Here we have 15 point defects in crystals that contain germanium, and for each one the table lists the maximum shift of a host atom and outward shift of the neighbours, all calculated with SevenNet-l3i5 in SevenNet 0.13.0.

```
crystal,crystal structure,defect,max. shift of a host atom (Å),mean outward shift of neighbours (Å)
GeC,P6_3mc,"C vacancy (site 2 of 2), −2% biaxial strain in the (0001) plane, cell of 31 atoms",0.066,-0.049
TiGeSb,P4/nmm,"Sb vacancy, cell of 23 atoms",0.108,0.021
Si3Ge5Sn2,Imm2,"Sn-on-Ge antisite (site 3 of 3), cell of 30 atoms",0.148,0.142
GeSnO4,Pnc2,"Ge-on-Sn antisite, cell of 24 atoms",0.149,-0.107
HfTiGe2O8,Immm,"Hf-on-Ge antisite, cell of 36 atoms",0.162,0.124
Si3Ge4Sn3,Cm,"Ge-on-Sn antisite (site 2 of 3), cell of 30 atoms",0.167,-0.140
Si3Ge3N8,R-3m,"N vacancy (next to 1 Ge and 3 Si), cell of 27 atoms",0.197,0.022
PdPt3Si2Ge2,Pm,"Ge-on-Pd antisite, cell of 32 atoms",0.214,0.043
Ru4Si3Ge,R3,"Ge vacancy, cell of 31 atoms",0.228,-0.060
SiGe,P2_1,"Si vacancy (site 1 of 8), cell of 31 atoms",0.393,-0.255
SiGe7,Amm2,"Ge vacancy (site 2 of 5), cell of 31 atoms",0.404,-0.364
Si7Ge5,Cm,"Ge vacancy (site 2 of 5), cell of 35 atoms",0.431,-0.335
SiGe4SnN8,C2/m,"N vacancy (next to 3 Ge and 1 Sn), cell of 27 atoms",0.600,-0.059
Si4Ge5Sn,R3m,"Ge vacancy (site 4 of 5), cell of 29 atoms",2.099,-0.614
Si5Ge3,R3m,"Ge vacancy (site 1 of 3), cell of 31 atoms",2.174,-0.618
```

If we look down the maximum shift of a host atom column, the Ge vacancy in Si5Ge3 has the largest maximum shift of a host atom, 2.174 Å, while the C vacancy in GeC has the smallest maximum shift of a host atom, 0.066 Å. On the whole, maximum shift of a host atom and outward shift of the neighbours pull in opposite directions, in the sense that crystals whose maximum shift of a host atom is larger mostly have a smaller outward shift of the neighbours.

Not every pair fits. With 0.162 Å, the Hf-on-Ge antisite in HfTiGe2O8 has a larger maximum shift of a host atom than the C vacancy in GeC (0.066 Å), and still its outward shift of the neighbours of 0.124 Å is larger than that of the C vacancy in GeC, -0.049 Å. Next, the Ge-on-Pd antisite in PdPt3Si2Ge2 and the Ge-on-Sn antisite in GeSnO4 give us one more exception. Even though the Ge-on-Pd antisite in PdPt3Si2Ge2 has the larger maximum shift of a host atom (0.214 Å, compared with 0.149 Å for the Ge-on-Sn antisite in GeSnO4), the outward shift of the neighbours of the Ge-on-Pd antisite in PdPt3Si2Ge2 is larger, at 0.043 Å against -0.107 Å.